I ran SevenNet-0 calculations in SevenNet 0.13.0 for 17 crystals of space group P4/mmm that contain nickel, and the table below gives the elastic constant C44, elastic constant C11, elastic constant C13 and formation energy that came out of them.

| crystal | C44 (GPa) | C11 (GPa) | C13 (GPa) | formation energy (eV/atom) |
|---|---|---|---|---|
| Al5CoNi4 | 73.89 | 198 | 158.71 | −0.667 |
| Al4Ni3Cu | 38.28 | 174 | 124.10 | −0.571 |
| V2Ni2N | 50.21 | 464 | 109.67 | −0.419 |
| BeNiPt2 | 82.35 | 333 | 229.06 | −0.416 |
| GaNiPt6 | 65.65 | 297 | 209.45 | −0.246 |
| Ti2Nb2Co5Ni | 46.08 | 187 | 167.04 | −0.228 |
| Ti2Co5NiMo2 | 65.86 | 150 | 173.06 | −0.146 |
| Ti2Co5NiW2 | 73.27 | 159 | 183.76 | −0.136 |
| MgCoNi2C | 22.08 | 206 | 89.13 | −0.129 |
| Mn5Ni4Pt | 56.75 | 172 | 158.50 | −0.106 |
| Mn2ZnNi | 51.84 | 201 | 78.33 | −0.051 |
| Ni2W3 | 77.89 | 417 | 274.07 | −0.015 |
| Fe2NiRu | 58.07 | 185 | 164.35 | 0.038 |
| NiCu4Ag2Pt | 50.85 | 210 | 133.38 | 0.060 |
| Fe2Co3Ni5 | 107.86 | 127 | 148.94 | 0.074 |
| NiCu2Ag | 52.31 | 177 | 121.99 | 0.149 |
| Ni2Cu2N | 37.12 | 329 | 154.35 | 0.258 |

I looked for a link between the formation energy and the elastic constant C13, but within this table there is none that stands out. The formation energy ranges from −0.667 eV/atom for Al5CoNi4 up to 0.258 eV/atom for Ni2Cu2N.